**The mean nearest-neighbour distance, minimum optical phonon frequency, maximum zone-centre phonon frequency without LO shift and density of states near the Fermi level of crystals of space group I4/mmm, as calculated**

For 6 crystals of space group I4/mmm, the mean nearest-neighbour distance, minimum optical phonon frequency, maximum zone-centre phonon frequency without LO shift and density of states near the Fermi level were calculated with LDA, using Quantum ESPRESSO 7.5, and are collected in the following table.

| crystal | mean nearest-neighbour distance (Å) | min. optical phonon at Γ (cm⁻¹) | max. phonon at Γ, no LO shift (cm⁻¹) | DOS within 0.2 eV of the Fermi level (states/eV per atom) |
|---|---|---|---|---|
| SrPd2As2 | 2.6695 | 27 | 222.35 | 0.37 |
| TiGe3 | 2.6680 | 44 | 221.26 | 0.60 |
| BaRh2P2 | 2.5204 | 85 | 391.65 | 0.62 |
| CaRh2P2 | 2.4295 | 104 | 450.53 | 0.55 |
| HfTi2C3 | 2.1219 | 183 | 690.98 | 0.14 |
| Ti2VC3 | 2.0723 | 265 | 715.93 | 0.35 |

Of all crystals listed, BaRh2P2 has the highest density of states near the Fermi level, at 0.62 states/eV per atom, and HfTi2C3 the lowest, at 0.14 states/eV per atom. The maximum zone-centre phonon frequency without LO shift and the density of states near the Fermi level broadly run in opposite directions: the crystals with a higher maximum zone-centre phonon frequency without LO shift mostly have a lower density of states near the Fermi level. This does not hold for BaRh2P2 and SrPd2As2. The maximum zone-centre phonon frequency without LO shift of BaRh2P2 is higher (391.65 cm⁻¹ against 222.35 cm⁻¹), but its density of states near the Fermi level is higher, at 0.62 states/eV per atom against 0.37 states/eV per atom.